**Computed minimum optical phonon frequency, Young's modulus and maximum zone-centre phonon frequency without LO shift for crystals of three elements**

The table below lists the minimum optical phonon frequency, Young's modulus and maximum zone-centre phonon frequency without LO shift of 9 crystals of three elements, calculated with PBEsol in the unnamed plane-wave code.

| crystal | structure | min. optical phonon at Γ (cm⁻¹) | Young's modulus (GPa) | max. phonon at Γ, no LO shift (cm⁻¹) |
|---|---|---|---|---|
| Ba2MgS3 | P-3m1 | 66.6 | 59.3 | 290.10 |
| Al4GaAs5 | I-4 | 98.3 | 101.5 | 352.89 |
| Al2CuAg | Pmm2 | 92.8 | 108.8 | 331.70 |
| TiWGe2 | P4mm | 125.2 | 238.4 | 333.31 |
| Ta2AlRu3 | P4/mmm | 87.2 | 240.3 | 348.47 |
| MoSiGe | Fdd2 | 123.7 | 257.4 | 361.18 |
| Zr3Ti4N7 | C2/m | 138.6 | 422.8 | 631.81 |
| VW2N3 | P-6m2 | 106.3 | 553.3 | 573.28 |
| WMoN2 | Pmc2_1 | 74.3 | 582.4 | 655.84 |

WMoN2 has the highest Young's modulus, 582.4 GPa, and Ba2MgS3 the lowest, 59.3 GPa. In most cases a crystal with a higher maximum zone-centre phonon frequency without LO shift than another also has a higher Young's modulus. TiWGe2 and Al4GaAs5 break the rule: Al4GaAs5 has a higher maximum zone-centre phonon frequency without LO shift (352.89 cm⁻¹ against 333.31 cm⁻¹) and still a lower Young's modulus (101.5 GPa against 238.4 GPa). Mean Young's modulus: 519.5 GPa for the 3 crystals that contain nitrogen, 167.6 GPa for all others.